We calculated the effective electron mass and band gap of 10 crystals that contain barium. The method was vdW-DF-cx. The calculations ran in SIESTA 5.4.2. The atomic positions and cells had already been relaxed with PBE. The mean atomic mass comes from the formula alone. No calculation was needed for it.

```
crystal         structure  electron mass (mₑ)  mean atomic mass (u)  band gap (eV)
Ba3Mg2ZnB3O9F3         R3                0.49                    36            4.1
Ba3MgZn2B3O9F3         R3                0.49                    38            3.9
Ba2SrTi3O9           Amm2                0.76                    43            2.2
Ba2SrTi3O9           P4mm                0.62                    43            1.8
Ba2ZrTiO6            Pmm2                0.69                    51            2.3
Ba2SrZr3O9         P4/mmm                0.49                    52            3.1
Ba2SrZr3O9           Amm2                0.51                    52            3.1
Ba3Nb2ZnO9          P-3m1                0.88                    54            2.8
BaCaHf2O6          P4/mmm                0.48                    63            3.5
Ba2SrHf3O9           Cmmm                0.46                    69            3.5
```

Ba3Nb2ZnO9 has the largest effective electron mass, with 0.88 mₑ. Ba2SrHf3O9 has the smallest, with 0.46 mₑ. As a rule, a larger effective electron mass goes with a smaller band gap in this table. Not every pair follows the trend. For Ba3Nb2ZnO9, the effective electron mass is 0.88 mₑ and the band gap is 2.8 eV. For Ba2SrTi3O9 (P4mm), they are 0.62 mₑ and 1.8 eV. So Ba3Nb2ZnO9 has the larger effective electron mass but the larger band gap. Ba3Mg2ZnB3O9F3 and Ba2SrHf3O9 are another exception. Ba3Mg2ZnB3O9F3 has the larger effective electron mass, with 0.49 mₑ against 0.46 mₑ. Yet its band gap of 4.1 eV is larger than that of Ba2SrHf3O9, which is 3.5 eV. Take the 3 crystals that contain titanium. Their effective electron masses average 0.69 mₑ. The remaining crystals average 0.54 mₑ.